This table collects calculated band gaps for 10 crystals of space group Cm. The method throughout is GLLB-SC, and the program is GPAW 26.7.0. All structures were first relaxed with PBEsol. Only then were the listed properties calculated, with a different method. The mean atomic mass listed here follows from the formula alone and is not an output of the calculations.

```
crystal     mean atomic mass (u)  band gap (eV)
Ge2SeS                        64          0.431
WMo2TeO12                     43          2.217
MgZnS2                        38          4.940
AlGa5In2N8                    45          2.255
Ge2SnC3                       50          2.388
SnPBr                         77          0.872
Al6Sb3As2P                    59          1.298
HfSiC2                        58          1.762
Si7Ge5                        47          0.921
Li4SiGeO6                     19          7.356
```

Broadly, the mean atomic mass moves against the band gap: a larger band gap mostly goes with a lower mean atomic mass. Ge2SnC3 and WMo2TeO12 show an exception. The band gap is larger for Ge2SnC3 (2.388 eV, against 2.217 eV for WMo2TeO12), yet the mean atomic mass of Ge2SnC3 is higher: 50 u against 43 u.